Calculations with rev-vdW-DF2 in VASP give the mean nearest-neighbour distance, density and minimum direct gap for the 8 crystals of space group R-3m in the table below. The mean atomic mass is not a result of the calculations. It follows directly from the formula of each crystal.

| crystal | mean nearest-neighbour distance (Å) | density (g/cm³) | mean atomic mass (u) | minimum direct gap (eV) |
|---|---|---|---|---|
| MgPbI4 | 2.9785 | 5.5 | 123 | 1.84 |
| MgIn2Se4 | 2.5973 | 4.9 | 81 | 0.28 |
| GeSnI2F2 | 2.7718 | 5.3 | 81 | 2.05 |
| SnPbCl4 | 2.9004 | 4.3 | 78 | 2.65 |
| HfNCl | 2.3172 | 7.5 | 76 | 2.50 |
| NaSbS2 | 2.8064 | 3.8 | 52 | 1.19 |
| ZrO2 | 2.1503 | 5.3 | 41 | 4.05 |
| KScO2 | 2.2924 | 3.5 | 29 | 4.08 |

If we compare two crystals, the one with the higher mean atomic mass will in most cases have the smaller minimum direct gap. One exception: GeSnI2F2 has a higher mean atomic mass than NaSbS2 (81 u against 52 u), while its minimum direct gap is larger (2.05 eV against 1.19 eV). Of all the crystals in the table, KScO2 has the largest minimum direct gap, 4.08 eV, and MgIn2Se4 the smallest, 0.28 eV.